### Calculated Debye temperature and basal-plane product of resistivity and mean free path of crystals that contain hafnium

Each of the 9 crystals that contain hafnium below is given with its Debye temperature and basal-plane product of resistivity and mean free path. These were calculated with PBEsol in the unnamed plane-wave code.

```
crystal    structure  elastic Debye temperature (K)  basal-plane product of resistivity and mean free path (×10⁻¹⁶ Ω m²)
Hf2GaC          R-3m                            382                                                                12.78
HfPdRuSi2      I-4m2                            407                                                                16.22
HfAlC2         P-6m2                            416                                                                20.44
HfVB2         P4/mmm                            531                                                                 9.34
HfWMoC3         P3m1                            546                                                                 8.57
HfMoSi4       P4/mmm                            574                                                                12.52
Hf2NbCN2        P3m1                            575                                                                 8.05
HfTiN2        P4/mmm                            637                                                                 6.28
HfTiCN        P4/mmm                            676                                                                10.60
```

HfAlC2 has the largest basal-plane product of resistivity and mean free path in the table, 20.44 ×10⁻¹⁶ Ω m². HfTiN2 has the smallest basal-plane product of resistivity and mean free path, 6.28 ×10⁻¹⁶ Ω m². The Debye temperature and the basal-plane product of resistivity and mean free path tend to run opposite. A higher Debye temperature usually comes with a smaller basal-plane product of resistivity and mean free path. Not every pair fits. For HfAlC2 the Debye temperature is 416 K, for Hf2GaC it is 382 K, so HfAlC2 has the higher Debye temperature. Its basal-plane product of resistivity and mean free path, 20.44 ×10⁻¹⁶ Ω m², is still larger than that of Hf2GaC, 12.78 ×10⁻¹⁶ Ω m². The 3 crystals that contain nitrogen have a mean basal-plane product of resistivity and mean free path of 8.31 ×10⁻¹⁶ Ω m². The rest average 13.31 ×10⁻¹⁶ Ω m².